### Worked example with iron-doped crystals: change in volume per atom and maximum atomic spin moment

Below you will find 13 iron-doped crystals. Their change in volume per atom and maximum atomic spin moment were calculated with PBE+D3(BJ), and VASP was the program used.

| crystal | crystal structure | defect | change in volume (%) | max. spin moment of an atom (μB) |
|---|---|---|---|---|
| WMo3Se8 | Pmm2 | Fe-doped, cell of 24 atoms | -0.263 | 1.9 |
| Mo2SeS3 | R3m | Fe-doped, cell of 24 atoms | -0.648 | 1.8 |
| NbMo3S8 | Pmm2 | Fe-doped, cell of 24 atoms | -1.159 | 1.2 |
| WMo3S8 | Imm2 | Fe-doped, cell of 24 atoms | -0.595 | 1.8 |
| Mo2Se3S | P3m1 | Fe-doped, cell of 24 atoms | -0.436 | 1.9 |
| WMoSe2S2 | P-6m2 | Fe-doped, cell of 24 atoms | -0.464 | 1.8 |
| TaMoSe2S2 | P-6m2 | Fe-doped, cell of 24 atoms | -1.373 | 1.2 |
| SiSe2 | Ibam | Fe-doped, cell of 36 atoms | -1.519 | 3.0 |
| ReMo3S8 | Pmm2 | Fe-doped, cell of 24 atoms | -1.111 | 2.0 |
| Al4Se3S | P3m1 | Fe-doped, cell of 32 atoms | -1.244 | 2.7 |
| TiMoSeS3 | P3m1 | Fe-doped, cell of 24 atoms | -2.766 | 1.2 |
| MoSe2 | P6_3/mmc | Fe-doped, cell of 24 atoms | -0.345 | 1.9 |
| NbMoS4 | P-6m2 | Fe-doped, cell of 24 atoms | -1.169 | 1.2 |

Looking down the column, Fe-doped WMo3Se8 has the largest change in volume per atom in the table (-0.263 %), while Fe-doped TiMoSeS3 has the smallest (-2.766 %). In this set of crystals, the change in volume per atom does not tell us much about the maximum atomic spin moment. The two show no clear connection.